The table below lists density, lattice parameter a, effective electron mass and minimum direct gap for 7 crystals of space group P3m1 that contain nitrogen, calculated with SCAN in VASP. These calculations do not show whether all of these crystals can be made. Some exist only on paper.

| crystal | density (g/cm³) | a (Å) | electron mass (mₑ) | minimum direct gap (eV) |
|---|---|---|---|---|
| GaB2PN2 | 4.280 | 3.012 | 0.411 | 1.50 |
| ScGaInN3 | 6.760 | 3.170 | 0.404 | 2.16 |
| AlB2PN2 | 3.130 | 2.982 | 0.395 | 1.76 |
| InB2PN2 | 4.895 | 3.136 | 0.228 | 0.63 |
| InAlN2 | 5.476 | 3.305 | 0.171 | 1.33 |
| In2BN3 | 6.330 | 3.258 | 0.099 | 0.48 |
| In3BN4 | 6.444 | 3.349 | 0.068 | 0.38 |

The table shows a tendency for effective electron mass to be smaller where lattice parameter a is larger. GaB2PN2 and AlB2PN2 do not fit this pattern. Lattice parameter a is larger for GaB2PN2 (3.012 Å against 2.982 Å), while its effective electron mass is larger (0.411 mₑ against 0.395 mₑ). Replacing one element by the next heavier one in its group raises lattice parameter a each time: AlB2PN2 2.982 Å, GaB2PN2 3.012 Å, InB2PN2 3.136 Å.